We consider here 10 crystals that contain germanium, whose band gaps were computed with HSE06 in VASP 6.6.1 and are listed in the table that follows. The geometries used here are those obtained from an earlier relaxation with rev-vdW-DF2. The mean atomic mass requires no calculation, being determined by the composition.

<table>
<tr><th>crystal</th><th>band gap (eV)</th><th>mean atomic mass (u)</th></tr>
<tr><td>Ge2BiSbO5 (P3m1)</td><td>0.0</td><td>62</td></tr>
<tr><td>GeTe3S (Cm)</td><td>0.0</td><td>97</td></tr>
<tr><td>Sc2Ge2Te5 (P3m1)</td><td>0.0</td><td>97</td></tr>
<tr><td>Ge2TeSe (P2_1/m)</td><td>0.5</td><td>88</td></tr>
<tr><td>Ge2Sn2TeSeS2 (Pm)</td><td>0.7</td><td>82</td></tr>
<tr><td>GePbPBr (Pmn2_1)</td><td>0.9</td><td>98</td></tr>
<tr><td>GeC (P6_3/mmc)</td><td>1.0</td><td>42</td></tr>
<tr><td>Y2Ge2O5 (P-3m1)</td><td>1.3</td><td>45</td></tr>
<tr><td>GeSnCl4 (C2/m)</td><td>3.3</td><td>56</td></tr>
<tr><td>GeH4 (P2_12_12_1)</td><td>7.1</td><td>15</td></tr>
</table>

Those crystals that contain tellurium, 4 in number, average 0.3 eV in band gap, whereas the rest average 2.3 eV. The mean atomic mass and the band gap broadly move in opposite directions: where the one is higher, the other is usually smaller. Compare GePbPBr with Ge2BiSbO5. With 98 u against 62 u, GePbPBr has a higher mean atomic mass, yet its band gap of 0.9 eV is larger than the 0.0 eV of Ge2BiSbO5. Another case of this kind concerns GeSnCl4 and GeC. Although the mean atomic mass of GeSnCl4 is higher (56 u, as opposed to 42 u for GeC), its band gap is larger, namely 3.3 eV against 1.0 eV.